The band gaps below are computed values. We got them with HSE12 in VASP 6.6.1, for 10 crystals that contain tellurium. Before these runs, the structures had already been relaxed, using HSE06. Don't count the mean atomic mass as a result. It comes from the formula alone.

```
crystal        structure  mean atomic mass (u)  band gap (eV)
Ge2Bi2Te5             Cm                133.47            0.5
GeTe                 R3m                100.11            0.8
AuSbTe              C2/c                148.78            0.9
In2CuAgTe2Se2         C2                101.77            1.1
AgInTe2            I-42d                119.47            1.3
InCuTe2            I-42d                108.39            1.3
InCuTeS               Cc                 84.51            1.4
ZnAlSbTe             R3m                 85.43            2.3
Ga2TeSe2              P1                 85.00            2.3
Al2TeSe2              P1                 67.90            3.2
```

The band gap and the mean atomic mass mostly pull in opposite directions. The crystals with the larger band gap tend to have the lower mean atomic mass. But look at AgInTe2 and GeTe. AgInTe2 has the larger band gap, 1.3 eV against 0.8 eV. Yet its mean atomic mass is higher: 119.47 u against 100.11 u. Which crystal has the largest band gap? That's Al2TeSe2, at 3.2 eV. The smallest belongs to Ge2Bi2Te5, at 0.5 eV. Average the band gap over the 3 crystals that contain selenium. You get 2.2 eV. Over the rest, 1.2 eV.